## Computed change in volume per atom and distance to the site's neighbours for zinc-doped crystals

Listed below are 8 zinc-doped crystals together with their change in volume per atom and distance to the site's neighbours. These values were obtained from PBEsol calculations in the unnamed plane-wave code.

| crystal | crystal structure | defect | change in volume (%) | mean distance to neighbours (Å) |
|---|---|---|---|---|
| In6PN5 | P3m1 | Zn-doped, cell of 48 atoms | -1.0 | 2.0840 |
| Sc6InCd | P-6m2 | Zn-doped, cell of 48 atoms | -0.7 | 3.0958 |
| Ge | P6_3/mmc | Zn-doped, cell of 32 atoms | -0.7 | 2.4129 |
| MnFeNi6 | Fm-3m | Zn-doped, cell of 32 atoms | 0.7 | 2.5055 |
| CuBSe2 | I-42d | Zn-doped, cell of 40 atoms | 0.7 | 2.4228 |
| HfSiO4 | I4_1/amd | Zn-doped, cell of 48 atoms | 1.5 | 1.8266 |
| Si3N4 | P31c | Zn-doped, cell of 28 atoms | 2.5 | 1.9141 |
| CoTe2 | Pnnm | Zn-doped, cell of 24 atoms | 2.9 | 2.7110 |

The largest change in volume per atom in the table belongs to Zn-doped CoTe2 (2.9 %). The smallest belongs to Zn-doped In6PN5 (-1.0 %). The change in volume per atom and the distance to the site's neighbours of these crystals do not appear to be related in any clear way.